The table lists Debye temperature, elastic constant C12 and longitudinal speed of sound for 7 crystals of three elements, calculated with PET-OMAD-S in UPET 0.3.1.

| crystal | elastic Debye temperature (K) | C12 (GPa) | longitudinal speed of sound (km/s) |
|---|---|---|---|
| YZrN2 (R-3m) | 645.17 | 90 | 7.52 |
| Ta2MoN3 (P-6m2) | 562.31 | 192 | 6.54 |
| CoAsS (P2_13) | 541.96 | 57 | 6.56 |
| CdZnS2 (P3m1) | 269.07 | 51 | 4.60 |
| BaIF (P4/nmm) | 166.76 | 22 | 2.88 |
| ZrIrSb (half-Heusler) | 285.30 | 139 | 4.83 |
| TiInAu (half-Heusler) | 281.40 | 95 | 4.41 |

Where the Debye temperature is higher, the longitudinal speed of sound is mostly higher as well. Ta2MoN3 departs from this. Its Debye temperature is higher than that of CoAsS (562.31 K against 541.96 K), yet its longitudinal speed of sound is lower (6.54 km/s against 6.56 km/s).